Below are the calculated formation energy, Fermi velocity and mean nearest-neighbour distance of 11 crystals of space group P4/mmm. The calculations used PBE as implemented in Quantum ESPRESSO 7.5.

| crystal | formation energy (eV/atom) | mean Fermi velocity (×10⁵ m/s) | mean nearest-neighbour distance (Å) |
|---|---|---|---|
| LiCoO2 | −1.261 | 3.0 | 1.889 |
| TaNbN2 | −0.933 | 8.4 | 2.207 |
| TaAlRu2 | −0.662 | 4.5 | 2.671 |
| La2ZnAu | −0.546 | 3.4 | 3.268 |
| NaCuF2 | −1.718 | 1.8 | 2.278 |
| TiRu2W | −0.267 | 4.4 | 2.651 |
| LiInS | −0.579 | 6.3 | 2.559 |
| GaInBi2 | 0.075 | 9.6 | 3.293 |
| Mn2CoPd | −0.084 | 3.8 | 2.558 |
| PtW | −0.172 | 4.6 | 2.738 |
| InSb | 0.063 | 10.8 | 3.082 |

In formation energy, the table spans from NaCuF2, at −1.718 eV/atom, up to GaInBi2, at 0.075 eV/atom. In most pairs of crystals, the one with the higher formation energy also has the larger mean nearest-neighbour distance. The comparison of Mn2CoPd with TaAlRu2 runs against the tendency: the formation energy of Mn2CoPd is higher (−0.084 eV/atom against −0.662 eV/atom), whereas its mean nearest-neighbour distance is smaller (2.558 Å against 2.671 Å). Among the 3 crystals that contain indium, the formation energy averages −0.147 eV/atom. For the remaining crystals, the average is −0.705 eV/atom.